The table below lists the degree of spin polarisation near the Fermi level, mean nearest-neighbour distance and density of states near the Fermi level of 11 crystals of space group Pm, as calculated with PBEsol in VASP 6.6.1. No calculation enters the mean atomic mass, which is determined by the formula of each crystal.

| crystal | degree of spin polarisation (%) | mean nearest-neighbour distance (Å) | DOS within 0.2 eV of the Fermi level (states/eV per atom) | mean atomic mass (u) |
|---|---|---|---|---|
| Al5CoNi2CuIr | 0.11 | 2.485 | 0.37 | 56.7 |
| Co2Ru2Si3Ge | 1.67 | 2.345 | 0.64 | 59.6 |
| VMnBi2Br2 | 10.49 | 2.626 | 0.67 | 113.9 |
| Co4Si3Ge | 13.40 | 2.270 | 0.60 | 49.1 |
| Co2NiPd3Si3 | 22.78 | 2.294 | 0.68 | 64.5 |
| Ti3CrCN3 | 26.38 | 2.057 | 0.59 | 31.2 |
| Fe2CoPtB4 | 50.19 | 1.967 | 0.52 | 51.1 |
| MnCo2Pd5 | 56.01 | 2.576 | 0.99 | 88.1 |
| Fe3Ni5 | 56.99 | 2.446 | 1.00 | 57.6 |
| Fe2Ni3Pd3 | 63.75 | 2.511 | 1.04 | 75.9 |
| MgMn2CdO4 | 71.60 | 2.020 | 0.12 | 38.8 |

Within this table, the density of states near the Fermi level and the degree of spin polarisation near the Fermi level show no clear relation to each other. For the subset of 3 crystals that contain iron, the average degree of spin polarisation near the Fermi level amounts to 56.98 %, whereas the other crystals give an average of 25.30 %.